We calculated the Young's modulus and effective hole mass of 17 crystals that contain arsenic with r2SCAN in VASP 6.6.1, and the table summarizes the results. Keep in mind that the mean atomic mass is taken from the formula and is not an outcome of the calculations.

<table>
<tr><th>crystal</th><th>structure</th><th>Young's modulus (GPa)</th><th>mean atomic mass (u)</th><th>hole mass (mₑ)</th></tr>
<tr><td>CdSnAsP</td><td>Cc</td><td>74</td><td>84</td><td>0.1</td></tr>
<tr><td>In2CdSiAs4</td><td>I-42m</td><td>81</td><td>84</td><td>0.1</td></tr>
<tr><td>Sr3As2</td><td>Immm</td><td>32</td><td>83</td><td>0.7</td></tr>
<tr><td>Sr2CaAsBr3</td><td>P4/mmm</td><td>54</td><td>76</td><td>0.4</td></tr>
<tr><td>Be2SiSnSb3As</td><td>P1</td><td>101</td><td>76</td><td>0.2</td></tr>
<tr><td>Al3GaSb3As</td><td>R3m</td><td>89</td><td>74</td><td>0.2</td></tr>
<tr><td>GaIn2AsP2</td><td>Cm</td><td>96</td><td>73</td><td>0.1</td></tr>
<tr><td>GaAs</td><td>wurtzite</td><td>115</td><td>72</td><td>0.1</td></tr>
<tr><td>Al3GaSb2As2</td><td>Cmm2</td><td>96</td><td>68</td><td>0.2</td></tr>
<tr><td>Al2GaSbAs2</td><td>P3m1</td><td>99</td><td>66</td><td>0.2</td></tr>
<tr><td>Al3GaSbAs3</td><td>Pm</td><td>102</td><td>62</td><td>0.2</td></tr>
<tr><td>GaAlAs2</td><td>R3m</td><td>114</td><td>62</td><td>0.2</td></tr>
<tr><td>GaAlAs2</td><td>Pmn2_1</td><td>115</td><td>62</td><td>0.2</td></tr>
<tr><td>PbSbAsO6</td><td>P312</td><td>140</td><td>56</td><td>0.6</td></tr>
<tr><td>Al4Cu2AsPSe4</td><td>C222</td><td>93</td><td>55</td><td>0.5</td></tr>
<tr><td>NbPbAsO6</td><td>P312</td><td>120</td><td>52</td><td>0.6</td></tr>
<tr><td>Al3AsP2</td><td>I-4m2</td><td>125</td><td>36</td><td>0.3</td></tr>
</table>

Crystals with a higher Young's modulus mostly have a lower mean atomic mass, though this is a tendency and not a strict rule. The trend does not hold for GaAs and Al4Cu2AsPSe4. The Young's modulus is 115 GPa for GaAs and 93 GPa for Al4Cu2AsPSe4, while the mean atomic mass is 72 u and 55 u respectively, so the mean atomic mass of GaAs is higher.